This table gives calculated values of the gap between filled and empty levels and maximum shift of a host atom for 12 point defects in crystals that contain oxygen. All values come from PBEsol calculations run in Quantum ESPRESSO.

| crystal | crystal structure | defect | gap between filled and empty levels (eV) | max. shift of a host atom (Å) |
|---|---|---|---|---|
| Si3GeO8 | Cmmm | Li interstitial, cell of 25 atoms | 0.00 | 0.159 |
| GaInCu2O4 | P2/m | Cu interstitial, cell of 33 atoms | 0.00 | 0.475 |
| Hf2SiGeO8 | I-4 | Li interstitial, cell of 25 atoms | 0.00 | 0.249 |
| MgAlGaO4 | Imma | Al-on-Mg antisite, cell of 28 atoms | 0.00 | 0.140 |
| MgSiO3 | R3c | Mg vacancy, cell of 39 atoms | 0.00 | 0.123 |
| Zr3HfO8 | I-42m | Zr vacancy (site 1 of 2), cell of 23 atoms | 0.00 | 0.292 |
| MnO | R-3m | Mn vacancy, cell of 27 atoms | 0.00 | 0.270 |
| Zn3CdO4 | P3m1 | Cd-on-Zn antisite (site 2 of 3), cell of 32 atoms | 0.05 | 0.201 |
| ZrHf3O8 | I-42m | Hf interstitial, cell of 25 atoms | 0.81 | 2.422 |
| Ba2CuBrO2 | R-3m | O vacancy, cell of 23 atoms | 1.14 | 0.176 |
| SiGeO4 | Pmmm | Ge-on-Si antisite (site 1 of 2), cell of 36 atoms | 2.91 | 0.081 |
| LaYTa2O8 | P2 | O interstitial, cell of 25 atoms | 3.78 | 0.751 |

With 2.422 Å, the maximum shift of a host atom of the Hf interstitial in ZrHf3O8 is the largest in this table. The maximum shift of a host atom of the Ge-on-Si antisite in SiGeO4, 0.081 Å, is the smallest. In this table, the gap between filled and empty levels and the maximum shift of a host atom show no clear relation.